### Calculated density and mean nearest-neighbour distance for crystals of space group F-43m

The table lists the density and mean nearest-neighbour distance of 16 crystals of space group F-43m, calculated with PET-OMat-S in UPET. The mean atomic mass is not a calculated result but follows from the formula.

| crystal | density (g/cm³) | mean atomic mass (u) | mean nearest-neighbour distance (Å) |
|---|---|---|---|
| RbClO4 | 2.569 | 30.8 | 1.77 |
| Ni4SiGeO8 | 5.547 | 33.1 | 1.83 |
| Cu8SeSO2 | 5.335 | 54.3 | 1.92 |
| GeSn5N8 | 7.072 | 55.6 | 2.08 |
| KEuHfNbO6 | 6.749 | 55.8 | 2.20 |
| Cr4AlCuS8 | 3.739 | 39.6 | 2.32 |
| MnFeCoSi | 7.486 | 49.5 | 2.42 |
| GaFe2Co | 8.619 | 60.1 | 2.47 |
| MnFePdSi | 8.043 | 61.3 | 2.54 |
| AlNiCuPt | 10.925 | 86.1 | 2.57 |
| AlFeNiPt | 10.551 | 84.2 | 2.58 |
| CrFeCoAg | 8.152 | 68.7 | 2.63 |
| CsRbPtCl6 | 3.683 | 69.6 | 2.65 |
| AlCoAgPt | 11.162 | 97.2 | 2.66 |
| YZrPt4 | 14.528 | 160.1 | 2.84 |
| GdYAl4 | 4.779 | 59.0 | 2.95 |

GdYAl4 has the largest mean nearest-neighbour distance (2.95 Å), while RbClO4 has the smallest mean nearest-neighbour distance (1.77 Å). As a tendency, a higher mean atomic mass goes with a larger mean nearest-neighbour distance. For AlNiCuPt and GdYAl4 the order is different: AlNiCuPt has the higher mean atomic mass (86.1 u versus 59.0 u), while its mean nearest-neighbour distance (2.57 Å) is smaller than that of GdYAl4 (2.95 Å).